**Log entry: Young's modulus and bulk modulus of crystals that contain tin**

Table of Young's modulus and bulk modulus for 9 crystals that contain tin. The calculations were done in LAMMPS 22 Jul 2025 with rigid-ion Morse.

| crystal | Young's modulus (GPa) | bulk modulus (GPa) |
|---|---|---|
| Ba3Sn2O7 (I4/mmm) | 151 | 117.3 |
| Mg2SnO4 (Imma) | 165 | 141.2 |
| MnSnO3 (R32) | 183 | 145.3 |
| MgTiSnO5 (Cmc2_1) | 192 | 156.9 |
| BaSr2TiSn2O9 (P-3m1) | 228 | 158.3 |
| BaSrTiSnO6 (P4/mmm) | 233 | 159.1 |
| CaSnO3 (cubic perovskite) | 236 | 159.3 |
| SiSn3O8 (C2/m) | 307 | 233.1 |
| Si6GeSnO16 (Fmmm) | 359 | 292.7 |

Every crystal holds the same place whether we rank by Young's modulus or by bulk modulus. The Young's modulus runs from 151 GPa for Ba3Sn2O7 up to 359 GPa for Si6GeSnO16.